**Density, minimum direct gap and mean nearest-neighbour distance of crystals that contain indium**

What follows is a table of 13 crystals that contain indium together with their density, minimum direct gap and mean nearest-neighbour distance, each value calculated with LDA in CP2K.

```
crystal      structure  density (g/cm³)  minimum direct gap (eV)  mean nearest-neighbour distance (Å)
La2Sc2InN5        C2/m             6.56                      0.8                                 2.29
Ga3InO6             Cm             6.20                      1.9                                 1.88
In4SeS3             Pm             5.72                      1.3                                 2.53
ScGaInN3            Cm             5.62                      1.5                                 2.01
InS               Pnnm             5.44                      1.4                                 2.50
In4AsP3            R3m             5.09                      0.2                                 2.54
In7AsP6            R3m             4.99                      0.2                                 2.53
YAl2InN4          P3m1             4.95                      1.4                                 1.97
Al2InBN4         P-42m             4.89                      2.3                                 1.76
Ga3InAsP3           Cm             4.73                      0.7                                 2.37
ZnIn2S4         P6_3mc             4.59                      0.2                                 2.42
Al5InSb4As2         Cm             4.54                      0.6                                 2.54
Sc3InB2N6           C2             4.08                      0.9                                 1.72
```

Although the mean nearest-neighbour distance of In4SeS3 (2.53 Å) is close to that of In4AsP3 (2.54 Å), their minimum direct gap differs clearly, at 1.3 eV against 0.2 eV. For most pairs of crystals in the table, the one whose mean nearest-neighbour distance is larger has the smaller minimum direct gap. The tendency does not hold for ScGaInN3 and Sc3InB2N6. Here the crystal with the larger mean nearest-neighbour distance is ScGaInN3 (2.01 Å against 1.72 Å), but the minimum direct gap of ScGaInN3 (1.5 eV) is larger than that of Sc3InB2N6 (0.9 eV).